Calculated mean nearest-neighbour distance and Drude plasma energy for crystals that contain gold

The table gives mean nearest-neighbour distance and Drude plasma energy of 9 crystals that contain gold. These are calculated values, obtained with PBE in VASP 6.6.1.

\begin{tabular}{lrrr}
\hline
crystal & structure & mean nearest-neighbour distance (Å) & Drude plasma energy (eV) \\
\hline
Au3W & Fm-3m & 2.82 & 3.55 \\
Y2CuAu & Heusler & 3.07 & 4.24 \\
CaAu2Si2 & I4/mmm & 2.62 & 5.55 \\
In2Ni3Au & P-3m1 & 2.65 & 5.69 \\
AuPd3 & Cu3Au type & 2.82 & 6.11 \\
LiAu3 & Cu3Au type & 2.87 & 6.37 \\
InAuPd3Sn & P3m1 & 2.75 & 6.50 \\
CuAu3 & Cu3Au type & 2.86 & 7.14 \\
Li2GaAu & F-43m & 2.70 & 7.51 \\
\hline
\end{tabular}

There is no clear trend between the mean nearest-neighbour distance and the Drude plasma energy here. The Drude plasma energy ranges from 3.55 eV for Au3W to 7.51 eV for Li2GaAu.